# Densities of states near the Fermi level of crystals of three elements

Calculations with PBE in GPAW 26.7.0 gave the densities of states near the Fermi level of 11 crystals of three elements. The table below shows the results. The geometries come from an earlier relaxation with r2SCAN. The column for mean atomic mass is taken from the formula of each crystal. It is not a calculated result.

| crystal | DOS within 0.2 eV of the Fermi level (states/eV per atom) | mean atomic mass (u) |
|---|---|---|
| In2TeS2 (I4/mmm) | 0.804 | 84.27 |
| HfMoS4 (Cmmm) | 0.786 | 67.11 |
| LiBiSe3 (R-3c) | 0.633 | 90.57 |
| Ti4Si3Ge (Fmmm) | 0.607 | 43.54 |
| HfNbSi2 (R-3m) | 0.570 | 81.89 |
| Ti3IrSi4 (Pm) | 0.555 | 56.02 |
| ZnCdTe2 (R-3m) | 0.468 | 108.25 |
| Al4Sb3As (Cmmm) | 0.459 | 68.52 |
| ZnPbTe2 (R-3m) | 0.186 | 131.94 |
| ScHgF4 (R-3m) | 0.152 | 53.59 |
| TiPbSe3 (P4mm) | 0.115 | 98.40 |

The lowest density of states near the Fermi level is found for TiPbSe3, with 0.115 states/eV per atom. The highest is found for In2TeS2, with 0.804 states/eV per atom. Knowing the mean atomic mass of a crystal in this table says little about its density of states near the Fermi level.